This entry covers 11 crystals that contain magnesium. Their density and volume per atom come from r2SCAN calculations run in the unnamed code.

\begin{tabular}{lrrr}
\hline
crystal & structure & density (g/cm³) & volume per atom (Å³) \\
\hline
Mg3ZnSi2O8 & R-3m & 4.1 & 9.43 \\
CaMgO4 & P2\_1/c & 3.2 & 11.07 \\
MgAg7 & P-6m2 & 9.3 & 17.36 \\
MgZnSn6O8 & P1 & 5.5 & 17.67 \\
Mg2VO3 & Immm & 4.3 & 9.50 \\
MgZn3 & P6\_3/mmc & 5.9 & 15.54 \\
CaNdMg4 & F-43m & 2.8 & 28.16 \\
BaMgSi & P4/nmm & 3.7 & 28.33 \\
MgZn2Cd3O6 & P3m1 & 5.8 & 13.95 \\
Mg4ZnO5 & Immm & 4.3 & 9.38 \\
MgCd2S3 & Cmc2\_1 & 3.9 & 24.45 \\
\hline
\end{tabular}

The density does not follow the volume per atom in any clear way here. The density in g/cm³ equals 1.6605 times the mean atomic mass in u divided by the volume per atom in Å³. Looking at the density, CaNdMg4 is at the low end of the table with 2.8 g/cm³ and MgAg7 at the high end with 9.3 g/cm³. Take MgAg7 and MgZnSn6O8: their volume per atom hardly differs (17.36 Å³ versus 17.67 Å³), yet their density is 9.3 g/cm³ and 5.5 g/cm³.